## Crystals of space group P2, calculated formation energy and bulk modulus

For 9 crystals of space group P2, the table gives the formation energy and bulk modulus, as calculated with SevenNet-l3i5+D3(BJ) in SevenNet.

| crystal | formation energy (eV/atom) | bulk modulus (GPa) |
|---|---|---|
| ZrHfCl8 | -1.930 | 12.12 |
| ScTa2AlO8 | -3.083 | 195.84 |
| HfSiO4 | -3.045 | 35.38 |
| YTaBr4Cl4 | -1.630 | 12.34 |
| YScTa2O8 | -3.253 | 132.33 |
| ScNbCl8 | -1.639 | 11.18 |
| LaYTa2O8 | -3.294 | 139.43 |
| ScTaCl8 | -1.717 | 11.94 |
| ZrHfCl4F4 | -2.770 | 9.56 |

The formation energy is highest for YTaBr4Cl4 (-1.630 eV/atom) and lowest for LaYTa2O8 (-3.294 eV/atom). Crystals with a higher bulk modulus mostly have a lower formation energy. This does not hold for YTaBr4Cl4 and ZrHfCl4F4. The bulk modulus of YTaBr4Cl4, 12.34 GPa, exceeds the 9.56 GPa of ZrHfCl4F4, but the formation energy of YTaBr4Cl4 is higher: -1.630 eV/atom against -2.770 eV/atom. For the 5 crystals that contain chlorine, the formation energy averages -1.937 eV/atom. For the remaining crystals it averages -3.169 eV/atom.